This table gives the density, maximum zone-centre phonon frequency without LO shift and lattice parameter a of 14 crystals of the CsCl type. The values are results of calculations with PET-OMat-S in UPET.

| crystal | density (g/cm³) | max. phonon at Γ, no LO shift (cm⁻¹) | a (Å) |
|---|---|---|---|
| FeCo | 8.30 | 240 | 2.842 |
| BeNi | 6.37 | 487 | 2.603 |
| ZrPb | 10.26 | 134 | 3.642 |
| HfIn | 11.06 | 142 | 3.532 |
| CsI | 4.22 | 45 | 4.675 |
| CsBr | 4.17 | 54 | 4.394 |
| NiPd | 10.41 | 209 | 2.975 |
| ThAs | 10.41 | 131 | 3.658 |
| TaRu | 14.69 | 141 | 3.171 |
| ZrOs | 13.19 | 171 | 3.284 |
| ZnAu | 13.48 | 129 | 3.186 |
| ZnFe | 7.95 | 251 | 2.937 |
| InRu | 10.59 | 189 | 3.235 |
| ZnCo | 8.64 | 259 | 2.880 |

No clear connection between the density and the maximum zone-centre phonon frequency without LO shift can be seen here. The density spans a range from 4.17 g/cm³ for CsBr to 14.69 g/cm³ for TaRu.